The table lists the Fermi velocity and lattice parameter a of 11 crystals of the NiAs type, as calculated with r2SCAN+rVV10 in VASP.

| crystal | mean Fermi velocity (×10⁵ m/s) | a (Å) |
|---|---|---|
| ScS | 4.400 | 3.61 |
| BAs | 11.863 | 3.23 |
| NbN | 4.220 | 2.94 |
| NiSb | 6.712 | 3.92 |
| ScSe | 3.402 | 3.79 |
| TiS | 2.759 | 3.26 |
| NiTe | 5.025 | 3.98 |
| ScTe | 3.076 | 4.12 |
| NiBi | 6.330 | 4.10 |
| HgTe | 6.654 | 4.23 |
| BS | 11.134 | 3.04 |

No consistent tendency links the Fermi velocity to the lattice parameter a among the listed crystals. Although the lattice parameter a is almost equal for BAs (3.23 Å) and TiS (3.26 Å), the Fermi velocity differs clearly, at 11.863 ×10⁵ m/s against 2.759 ×10⁵ m/s.